Here we give the maximum zone-centre phonon frequency without LO shift, elastic constant C44 and elastic constant C13 of 12 crystals of space group P-3m1. The values come from PBEsol calculations in Quantum ESPRESSO.

```
crystal	max. phonon at Γ, no LO shift (cm⁻¹)	C44 (GPa)	C13 (GPa)
AlInCu2O4	753.9	25.5	108
Y2O3	503.4	87.3	101
ScIn2N3	585.9	91.5	100
GaIn2N3	560.2	102.9	97
YSc2N3	613.4	148.5	96
Y3Sc2InN6	587.4	106.0	95
SrZn2N2	459.3	86.4	77
BaCa2F6	390.6	39.1	55
Ba2CaF6	375.8	31.0	49
Pb3SeS2	227.8	50.0	45
SrAg2S2	259.6	23.2	45
CsAu3Se2	246.6	11.7	11
```

The elastic constant C13 and the maximum zone-centre phonon frequency without LO shift tend to rise together. A higher elastic constant C13 usually comes with a higher maximum zone-centre phonon frequency without LO shift. YSc2N3 and Y2O3 are a counterexample. With 101 GPa against 96 GPa, Y2O3 has the higher elastic constant C13. But its maximum zone-centre phonon frequency without LO shift is lower: 503.4 cm⁻¹, against 613.4 cm⁻¹ for YSc2N3. A further case does not fit either. For GaIn2N3 the elastic constant C13 is 97 GPa, and for Y3Sc2InN6 it is 95 GPa. The elastic constant C13 of GaIn2N3 is therefore higher. Its maximum zone-centre phonon frequency without LO shift, however, is lower: 560.2 cm⁻¹ for GaIn2N3 and 587.4 cm⁻¹ for Y3Sc2InN6. Of the crystals here, 4 contain indium. For them the mean elastic constant C13 is 100 GPa, against 60 GPa for the others.